**Calculated mean nearest-neighbour distance, density and formation energy of crystals of two elements**

This table holds the mean nearest-neighbour distance, density and formation energy for 8 crystals of two elements. None of it is measured: the numbers were computed with PET-OMat-S, using UPET 0.3.1.

| crystal | mean nearest-neighbour distance (Å) | density (g/cm³) | formation energy (eV/atom) |
|---|---|---|---|
| SbSe (NiAs type) | 3.0081 | 6.44 | 0.0036 |
| Rh3W (P6_3/mmc) | 2.6999 | 14.28 | -0.2973 |
| CdH2 (fluorite) | 2.2044 | 5.76 | 0.5039 |
| InW3 (Fm-3m) | 2.8144 | 16.12 | 0.5968 |
| Pt4Ru (Immm) | 2.7337 | 19.25 | -0.0024 |
| SrGa4 (I4/mmm) | 2.7753 | 5.57 | -0.4200 |
| TiW4 (C2/m) | 2.7332 | 16.15 | -0.0729 |
| Cu3Ir (I4/mmm) | 2.6034 | 12.58 | 0.1429 |

No crystal in the table has a formation energy above that of InW3 (0.5968 eV/atom) or below that of SrGa4 (-0.4200 eV/atom). We see no clear connection between the formation energy and the mean nearest-neighbour distance in these crystals.